## Density and volume per atom of crystals of space group Fm-3m

Here are the density and volume per atom of 8 crystals of space group Fm-3m, as obtained from PBE calculations with VASP. The mean atomic mass is given by the composition, so it does not come out of the calculations.

```
crystal  density (g/cm³)  mean atomic mass (u)  volume per atom (Å³)
IrGeF6              4.92                    47                  16.0
Ge3Cl               5.20                    63                  20.2
ZnSb3               7.09                   108                  25.2
InRu3              11.18                   105                  15.5
Zn2PtF6             5.52                    49                  14.7
Ga7As               6.09                    70                  19.2
In7O                4.33                   102                  39.3
Be7Br               2.79                    18                  10.7
```

InRu3 has the highest density in the table at 11.18 g/cm³, and Be7Br the lowest density at 2.79 g/cm³. There is a tendency for the density to be higher where the mean atomic mass is higher. Compare In7O with Zn2PtF6: at 102 u against 49 u, the mean atomic mass of In7O is higher, while its density of 4.33 g/cm³ is lower than the 5.52 g/cm³ of Zn2PtF6. Although the atoms in In7O are heavier, In7O has the lower density because they take up more room, 39.3 Å³ per atom compared with 14.7 Å³ for Zn2PtF6. Since density is mean atomic mass over volume per atom, that accounts for it fully.